We ran PBE0@PBE in GPAW on 14 films that contain nitrogen. What came out is the band gap, ionisation energy and electron affinity you see in the table. We didn't relax the structures in this step. They'd been relaxed with r2SCAN before.

```
crystal         crystal structure    film  band gap (eV)  ionisation energy (eV)  electron affinity (eV)
KNO3(11-20)                   R3m   8.3 Å            6.1                     7.9                    1.88
LiSi2N3(110)               Cmc2_1   9.2 Å            5.7                     6.7                    1.03
HfNbNO3(100)                 P2_1   9.9 Å            4.8                     8.2                    3.45
CaCN2(11-20)                 R-3m   7.4 Å            4.7                     5.7                    1.01
AlN(110)              zinc blende   6.2 Å            4.5                     7.0                    2.53
BN(110)               zinc blende   6.4 Å            4.4                     7.9                    3.45
CaCd2C3N6(010)               C2/m   5.3 Å            4.3                     6.4                    2.12
TaNO(001)                  P2_1/c   7.7 Å            3.9                     7.9                    4.05
P3N5(100)                    Imm2   5.2 Å            3.9                     8.0                    4.10
HfMoN2O2(001)                C2/m  13.0 Å            3.2                     8.1                    4.99
Ge3N4(0001)                P6_3/m   7.7 Å            2.8                     7.2                    4.36
Li4HN(001)                 I4_1/a  12.3 Å            2.6                     3.6                    1.02
Al2GaInN4(100)                I-4   4.5 Å            2.5                     5.5                    2.97
Hf2N2O(001)                  C2/c   4.8 Å            2.2                     3.7                    1.51
```

Which crystal has the largest electron affinity? That's HfMoN2O2(001), at 4.99 eV. The smallest belongs to CaCN2(11-20), at 1.01 eV. Put the electron affinity next to the ionisation energy. Mostly, when one goes up, so does the other. The trend isn't perfect. Compare Ge3N4(0001) with HfNbNO3(100). Electron affinity: 4.36 eV and 3.45 eV. Ionisation energy: 7.2 eV and 8.2 eV. So Ge3N4(0001) has the larger electron affinity, but its ionisation energy is lower. LiSi2N3(110) and Li4HN(001) have nearly equal electron affinities, 1.03 eV and 1.02 eV. Their ionisation energies differ clearly, 6.7 eV and 3.6 eV.